Table of Young's modulus and longitudinal speed of sound for crystals of space group P4/mmm that contain platinum

We calculated the Young's modulus and longitudinal speed of sound of 13 crystals of space group P4/mmm that contain platinum with PET-OMat-S, using UPET, and list them in the following table.

```
crystal    Young's modulus (GPa)  longitudinal speed of sound (km/s)
Pt2WMo                    354.42                               5.030
TiAl2Pt                   138.03                               5.021
MnCoNiPt                  228.65                               4.848
FeNi5Pt2                  230.51                               4.530
Sc2V2CuPt                  88.34                               4.334
Mn2Pd5Pt                  141.29                               4.332
ZnPt                      169.29                               4.159
MgTaPt2                   204.91                               4.127
LaGa5Pt                   111.83                               4.082
Zr2NiPt                    43.41                               4.019
ZnAgPt2                   128.95                               3.852
InPt5Pb                   127.83                               3.577
LuPtSn2                    79.91                               3.416
```

Pt2WMo has the highest Young's modulus (354.42 GPa) and Zr2NiPt the lowest Young's modulus (43.41 GPa). In most cases, the higher the Young's modulus, the higher the longitudinal speed of sound. MgTaPt2 runs against this trend: its Young's modulus is higher than that of TiAl2Pt (204.91 GPa against 138.03 GPa), yet its longitudinal speed of sound is lower (4.127 km/s against 5.021 km/s).